Minimum direct gaps of crystals of two elements

For this table we took 6 crystals of two elements and ran PW91 calculations in ABINIT 10.8.3 to get their minimum direct gaps. Before any of this, the crystal structures had been relaxed with r2SCAN. We did not compute the mean atomic mass. We just read it off the chemical formula.

| crystal | structure | minimum direct gap (eV) | mean atomic mass (u) |
|---|---|---|---|
| SnO2 | fluorite | 1.6 | 50.2 |
| TiO2 | fluorite | 1.8 | 26.6 |
| CaH2 | P6_3/mmc | 2.4 | 14.0 |
| CaH2 | rutile | 2.9 | 14.0 |
| CaH2 | Pnma | 3.7 | 14.0 |
| HfO2 | fluorite | 3.9 | 70.2 |

HfO2 stood out with the largest minimum direct gap of the set, 3.9 eV, and SnO2 with the smallest minimum direct gap, 1.6 eV. We looked for a link between minimum direct gap and mean atomic mass and, for these crystals, did not find a clear one.